**The ionisation energy and mean nearest-neighbour distance of films that contain fluorine from calculation**

The table below gives the ionisation energy and mean nearest-neighbour distance for 16 films that contain fluorine, all of them calculated with PBEsol in GPAW 26.7.0.

```
crystal            crystal structure                              film  ionisation energy (eV)  mean nearest-neighbour distance (Å)
NaAsF6(001)                    Fm-3m                             4.0 Å                     9.4                               1.8256
NaBF4(001)                      Cmcm                            13.7 Å                     9.2                               1.5584
BiF3(010)                       Pnma                             7.2 Å                     8.3                               2.2395
CaF2(111)                   fluorite                             6.3 Å                     8.1                               2.3276
MgF2(001)                     rutile                            10.7 Å                     7.8                               1.9404
TiTl2F6(11-20)                 P-3m1                             5.9 Å                     7.5                               2.0506
Ge4F(111)                          –  13 Å, H-capped, F at the surface                     7.1                               2.1751
Ge3F(111)                          –  10 Å, H-capped, F at the surface                     7.1                               2.1024
Si3F(111)                          –   9 Å, H-capped, F at the surface                     6.5                               1.9885
AgF(001)                   rock salt                             9.8 Å                     6.2                               2.3055
RbF(001)                   rock salt                            16.8 Å                     5.8                               2.7790
Na2CuF4(010)                  P2_1/c                             4.6 Å                     5.5                               2.0008
BaIF(100)                     P4/nmm                             9.2 Å                     5.2                               2.8780
BaCdPF(100)                   P4/nmm                             8.6 Å                     3.7                               2.5523
SrCdSbF(100)                  P4/nmm                             6.6 Å                     3.1                               2.5888
Sr2Zn2BiAsF2(100)                  –            8 Å, Bi at the surface                     2.8                               2.4552
```

As a rule, though not without exception, a crystal with a larger mean nearest-neighbour distance has a lower ionisation energy here. This does not hold for CaF2(111) and Na2CuF4(010). Although CaF2(111) has the larger mean nearest-neighbour distance (2.3276 Å against 2.0008 Å), its ionisation energy (8.1 eV) is higher than that of Na2CuF4(010) (5.5 eV). The mean ionisation energy is 8.0 eV among the 3 crystals that contain sodium and 6.1 eV among those that do not. Of the crystals in the table, NaAsF6(001) has the highest ionisation energy, 9.4 eV, and Sr2Zn2BiAsF2(100) has the lowest, 2.8 eV.